The table lists c-axis Drude plasma energy, density and volume per atom for 9 crystals of space group P-3m1 that contain nickel, calculated with PBE in VASP 6.6.1. The mean atomic mass follows directly from the formula of each crystal and is not a result of the calculations.

| crystal | mean atomic mass (u) | c-axis Drude plasma energy (eV) | density (g/cm³) | volume per atom (Å³) |
|---|---|---|---|---|
| Be2AlNi3 | 36.8 | 6.7 | 6.1 | 10.10 |
| Al3Ni2 | 39.7 | 4.6 | 4.7 | 13.88 |
| Al3NiCu2 | 44.5 | 6.3 | 5.7 | 12.85 |
| Al3Ni2Rh | 50.2 | 6.3 | 6.6 | 12.69 |
| FeCoNi2 | 58.0 | 4.9 | 8.7 | 11.07 |
| Ga3Ni2 | 65.3 | 4.4 | 7.7 | 14.16 |
| NiRu | 79.9 | 5.9 | 10.6 | 12.56 |
| NiPd | 82.6 | 5.3 | 10.2 | 13.38 |
| In3Ni2 | 92.4 | 4.2 | 8.4 | 18.28 |

In3Ni2 has the lowest c-axis Drude plasma energy in the table, at 4.2 eV. The highest c-axis Drude plasma energy, 6.7 eV, is found for Be2AlNi3. A higher c-axis Drude plasma energy mostly goes with a smaller volume per atom in this set. An exception is Al3NiCu2: its c-axis Drude plasma energy is higher than that of FeCoNi2 (6.3 eV against 4.9 eV), but its volume per atom is larger (12.85 Å³ against 11.07 Å³).